## Crystals that contain chromium and their calculated formation energy, net spin moment per atom and volume per atom

For 9 crystals that contain chromium, I computed the formation energy, net spin moment per atom and volume per atom with VASP 6.6.1 at the PBE+U level, and the results are collected in the following table.

| crystal | structure | formation energy (eV/atom) | net moment per atom (μB) | volume per atom (Å³) |
|---|---|---|---|---|
| CrCoO3 | R3c | -1.798 | 0.60 | 9.5 |
| SrCr3Fe4O12 | Im-3 | -1.912 | 0.50 | 10.7 |
| NaCr4O8 | P1 | -2.114 | 0.69 | 11.3 |
| Y2CrFeO6 | P2_1/c | -3.051 | 0.20 | 11.5 |
| NaCrCoO4 | Pmmn | -1.805 | 0.29 | 11.5 |
| Sc2CrO5 | Cmc2_1 | -3.195 | 0.25 | 12.6 |
| Sr3CrGaO6 | R-3c | -2.777 | 0.00 | 13.6 |
| Ba2CrGaO5 | Imma | -2.661 | 0.00 | 14.9 |
| KSrCrO3 | Cmce | -2.295 | 0.00 | 16.8 |

The table shows a general trend of smaller volumes per atom in crystals with larger net spin moments per atom. Compared with CrCoO3, NaCr4O8 has a larger net spin moment per atom, 0.69 μB against 0.60 μB. Its volume per atom, however, is larger: 11.3 Å³ for NaCr4O8 and 9.5 Å³ for CrCoO3. Calculations of this kind do not show whether all of these crystals can be made, and some of them exist only on paper.